We calculated the ionisation energy, electron affinity and band gap of 17 films with (11-20) faces that contain germanium with PBE in SIESTA, and the results are listed below. The crystal structures had been relaxed beforehand with PBEsol.

| crystal | crystal structure | film | ionisation energy (eV) | electron affinity (eV) | band gap (eV) |
|---|---|---|---|---|---|
| Ge(11-20) | P6_3/mmc | 4.0 Å, H-capped | 5.3 | 2.4 | 2.938 |
| Si2Ge3Sn(11-20) | P3m1 | 4.1 Å, H-capped | 4.9 | 2.8 | 2.140 |
| SiGeSn(11-20) | P3m1 | 4.2 Å, H-capped | 4.9 | 2.9 | 1.998 |
| SiGe(11-20) | R-3m | 5.9 Å, H-capped | 4.7 | 3.1 | 1.570 |
| Si2GeSn(11-20) | R3m | 6.1 Å, H-capped | 4.7 | 3.2 | 1.485 |
| SiGe2Sn(11-20) | R3m | 8.2 Å, H-capped | 4.5 | 3.3 | 1.155 |
| Si3Ge(11-20) | R3m | 7.8 Å, H-capped | 4.7 | 3.4 | 1.218 |
| GeTe(11-20) | R3m | 8.3 Å | 4.5 | 3.9 | 0.608 |
| SnGeSiC(11-20) | R3m | 3.7 Å | 4.8 | 3.9 | 0.836 |
| Ge2Sn3C(11-20) | P3m1 | 4.1 Å | 4.4 | 4.0 | 0.415 |
| GeSn2C(11-20) | R3m | 5.8 Å | 4.2 | 4.0 | 0.199 |
| Ge3Pb(11-20) | P3m1 | 4.2 Å | 4.6 | 4.1 | 0.465 |
| Si2GeSnC2(11-20) | P3m1 | 7.0 Å | 4.3 | 4.2 | 0.000 |
| MgTiAu2Ge2(11-20) | R3m | 4.3 Å | 4.4 | 4.2 | 0.245 |
| Si3GeSnC3(11-20) | R3m | 6.7 Å | 4.4 | 4.2 | 0.230 |
| Si4GeC(11-20) | P3m1 | 3.6 Å | 4.8 | 4.3 | 0.530 |
| Si2GeC(11-20) | P3m1 | 8.6 Å | 4.5 | 4.4 | 0.000 |

If we split the table, the 7 crystals that contain carbon come to a mean band gap of 0.316 eV, against 1.382 eV for all others. As a rule of thumb, the electron affinity tends to be smaller where the band gap is larger. There are exceptions. Not every crystal fits, though. Si4GeC(11-20) has a larger band gap than GeSn2C(11-20) (0.530 eV against 0.199 eV), yet a larger electron affinity (4.3 eV against 4.0 eV).